For 7 crystals of four elements, the net spin moment per atom and volume per atom were calculated with PBE+U in VASP. The results follow. Mean atomic masses are taken from the formulas, not from the calculations.

```
crystal     structure  net moment per atom (μB)  mean atomic mass (u)  volume per atom (Å³)
Na6CoSi2O8        P-1                     0.176                 22.41                 13.58
EuReNO2        I4/mcm                     1.381                 76.84                 12.55
KNa3GdPb6    P6_3/mmc                     0.684                137.14                 33.01
RbKVO3           Cmcm                     0.167                 37.25                 18.16
Zn2CrAs2O9         P1                     0.143                 34.04                 14.73
NbCoCuO4       P4_122                     0.214                 39.91                 12.81
Li6NiB4O10        P-1                     0.095                 14.46                  9.53
```

Of all entries, EuReNO2 has the largest net spin moment per atom, at 1.381 μB. Li6NiB4O10 has the smallest, at 0.095 μB. Where the net spin moment per atom is larger, the mean atomic mass is mostly higher too. Na6CoSi2O8 and RbKVO3 depart from this. Na6CoSi2O8 has the larger net spin moment per atom (0.176 μB against 0.167 μB), yet its mean atomic mass is lower (22.41 u against 37.25 u).